Below are calculated minimum direct gap, ionisation energy and electron affinity for 10 films that contain cadmium. Method: LDA, program: GPAW. The geometries used here were relaxed with PBEsol first.

| crystal | crystal structure | film | minimum direct gap (eV) | ionisation energy (eV) | electron affinity (eV) |
|---|---|---|---|---|---|
| Cd3Ge5Pb2N10(11-20) | – | 8 Å, Pb at the surface | 0.516 | 4.951 | 4.448 |
| CdPbS2(100) | Pmn2_1 | 5.8 Å | 0.699 | 5.246 | 4.562 |
| HgCdSe2(11-20) | P3m1 | 8.7 Å | 1.053 | 5.808 | 4.755 |
| MgZnCdO3(100) | Imm2 | 5.0 Å | 1.103 | 5.768 | 4.665 |
| CdSe(110) | zinc blende | 8.6 Å | 1.232 | 5.897 | 4.666 |
| CdS(110) | zinc blende | 10.4 Å | 1.404 | 6.141 | 4.737 |
| ZnCdTe2(11-20) | R3m | 8.9 Å | 1.562 | 5.450 | 3.889 |
| MgZn2CdTe4(010) | Cm | 6.6 Å | 1.798 | 5.523 | 3.795 |
| CdZnS2(11-20) | R3m | 7.9 Å | 1.907 | 6.298 | 4.391 |
| MgCdS2(11-20) | P3m1 | 4.1 Å | 2.924 | 6.729 | 3.805 |

MgCdS2(11-20) has the largest minimum direct gap in the table at 2.924 eV, and Cd3Ge5Pb2N10(11-20) the smallest at 0.516 eV. Minimum direct gap and ionisation energy tend to move together here. The crystals with a larger minimum direct gap mostly show a higher ionisation energy.

Compare ZnCdTe2(11-20) and HgCdSe2(11-20): ZnCdTe2(11-20) has a minimum direct gap of 1.562 eV and HgCdSe2(11-20) one of 1.053 eV, so ZnCdTe2(11-20) has the larger minimum direct gap. Its ionisation energy is lower, though: 5.450 eV for ZnCdTe2(11-20), 5.808 eV for HgCdSe2(11-20). For the 3 crystals that contain magnesium, the minimum direct gap averages 1.942 eV. The others average 1.196 eV.